# Comparison of maximum zone-centre phonon frequency without LO shift, elastic constant C11 and minimum optical phonon frequency across crystals of space group R3m

The table below lists the maximum zone-centre phonon frequency without LO shift, elastic constant C11 and minimum optical phonon frequency of 12 crystals of space group R3m, all calculated with PET-MAD-S 1.6 in UPET 0.3.1.

```
crystal       max. phonon at Γ, no LO shift (cm⁻¹)  C11 (GPa)  min. optical phonon at Γ (cm⁻¹)
Si4GePbN8                                      894        520                            139.1
ZrSi4GeN8                                      941        520                            113.9
AlB4P5                                         785        285                             99.7
Si7C3                                          826        211                             99.7
MgZn2BeS4                                      612        121                             59.1
Ga5As2P2N                                      601        142                             53.0
Al2Ga2InP5                                     470        141                             49.9
LaCuPCl                                        409         50                             40.7
Al3Ga2Sb2As3                                   374        110                             39.7
In4AsP2N                                       518        114                             37.5
Ga5Sb4As                                       256         99                             35.6
Ga4SbAsP4                                      362        108                             20.5
```

Broadly speaking, crystals whose elastic constant C11 is higher mostly have a higher maximum zone-centre phonon frequency without LO shift too. This does not hold for Ga4SbAsP4 and LaCuPCl. The elastic constant C11 of Ga4SbAsP4 is higher (108 GPa against 50 GPa), but its maximum zone-centre phonon frequency without LO shift of 362 cm⁻¹ is lower than the 409 cm⁻¹ of LaCuPCl. Taking only the 3 crystals that contain silicon, the mean elastic constant C11 is 417 GPa. For the others it is 130 GPa. Whether all of these crystals can be made is not something these calculations show. Some of them have only ever been modelled.